I calculated the band gap and mean nearest-neighbour distance of 8 films with (100) faces that contain silver with PBEsol in the unnamed code and list the results in the table below.

| crystal | crystal structure | film | band gap (eV) | mean nearest-neighbour distance (Å) |
|---|---|---|---|---|
| AlCu5Ag3(100) | – | 8 Å, Ag at the surface | 0.00 | 2.5155 |
| BaAg2Ge2(100) | – | 9 Å, Ag at the surface | 0.00 | 2.7198 |
| In5Ag2(100) | C2/m | 5.0 Å | 0.00 | 2.9849 |
| CoAgSn2(100) | Pmn2_1 | 5.8 Å | 0.00 | 2.5089 |
| InAgS2(100) | Pna2_1 | 10.5 Å | 0.81 | 2.4298 |
| AlAgHg2S4(100) | I-42m | 14.4 Å | 1.06 | 2.3320 |
| KAgTe(100) | P4/nmm | 7.1 Å | 1.10 | 2.9546 |
| MgAg2GeTe4(100) | I-42m | 6.3 Å | 1.36 | 2.6407 |

Within this table, the mean nearest-neighbour distance and the band gap appear to be unrelated.